**Computed electron affinity, ionisation energy and minimum direct gap in films that contain gallium**

The table below lists the electron affinity, ionisation energy and minimum direct gap of 18 films that contain gallium. I calculated all values with LAK in VASP. All calculations start from structures relaxed with another method, r2SCAN.

```
crystal,crystal structure,film,electron affinity (eV),ionisation energy (eV),minimum direct gap (eV)
GaIn2Sb3(010),Imm2,20.3 Å,4.00,4.59,0.58
Al2GaSb3(010),Imm2,6.5 Å,4.52,4.93,0.72
CaGaGeH(11-20),P3m1,6.2 Å,3.73,4.23,0.74
AlGa2Sb2As(100),Imm2,8.6 Å,3.97,4.85,0.89
SrGaSiH(11-20),P3m1,8.3 Å,3.30,4.08,0.99
GaSb(10-10),wurtzite,11.2 Å,3.89,4.60,1.03
Al2Ga3InSb6(010),Cm,13.1 Å,3.84,4.78,1.09
GaIn4As5(11-20),R3m,6.4 Å,4.37,5.20,1.10
GaBP2(11-20),R3m,7.1 Å,4.50,5.70,1.44
Al4GaSb5(010),Imm2,10.9 Å,3.97,4.93,1.62
GaAs(110),zinc blende,10.1 Å,3.95,5.23,1.64
Al2GaAs2P(11-20),P3m1,7.9 Å,3.95,5.69,1.95
Al3GaInP5(11-20),R3m,7.8 Å,3.98,5.95,2.14
AlGaIn3P5(11-20),R3m,8.1 Å,3.82,5.76,2.19
Al2GaIn2P5(11-20),R3m,8.0 Å,3.89,5.86,2.19
ScGaN2(11-20),P3m1,6.7 Å,2.35,4.63,2.34
GaInP2(11-20),P3m1,4.0 Å,3.66,5.94,2.38
GaP(110),zinc blende,11.5 Å,4.03,5.73,2.43
```

The electron affinity ranges from 2.35 eV for ScGaN2(11-20) up to 4.52 eV for Al2GaSb3(010). Electron affinity does not follow ionisation energy here in any way I can make out. I find GaIn2Sb3(010) and ScGaN2(11-20) nearly matched in ionisation energy (4.59 eV, 4.63 eV), while their electron affinity values (4.00 eV, 2.35 eV) are clearly different.